### Computed maximum shift of a host atom, defect formation energy and outward shift of the neighbours: point defects in crystals that contain titanium

We calculated the maximum shift of a host atom, defect formation energy and outward shift of the neighbours for 6 point defects in crystals that contain titanium and collected the results in the table below. The method was PET-OMAD-S, and the program was UPET.

```
crystal    crystal structure                                             defect  max. shift of a host atom (Å)  defect formation energy (eV)  mean outward shift of neighbours (Å)
TiNbSi4                 Amm2                       Nb vacancy, cell of 29 atoms                          0.189                          2.33                                 -0.11
HfTi3Si4                  Pm         Ti vacancy (site 3 of 3), cell of 31 atoms                          0.117                          3.21                                 -0.08
HfTiSi4                 Amm2         Si vacancy (site 1 of 4), cell of 29 atoms                          0.201                          1.02                                 -0.02
Ti4Nb3Al9             P4/mmm  Ti-on-Nb antisite (site 1 of 2), cell of 32 atoms                          0.004                         -0.18                                  0.00
ZrTiN2                  Pmmn                       Ti vacancy, cell of 31 atoms                          0.099                          3.66                                  0.07
TiIr2RuO8               Cmm2         Ir vacancy (site 2 of 2), cell of 23 atoms                          0.289                          2.77                                  0.15
```

Sorting the crystals by defect formation energy did not put the outward shift of the neighbours in any clear order. The 3 crystals that contain silicon had a mean outward shift of the neighbours of -0.07 Å. For the other crystals the mean was 0.07 Å. Looking down the outward shift of the neighbours column, we found the largest value for the Ir vacancy in TiIr2RuO8 (0.15 Å) and the smallest for the Nb vacancy in TiNbSi4 (-0.11 Å). All defects were treated as neutral, and their energies were given for atoms exchanged with the pure elements.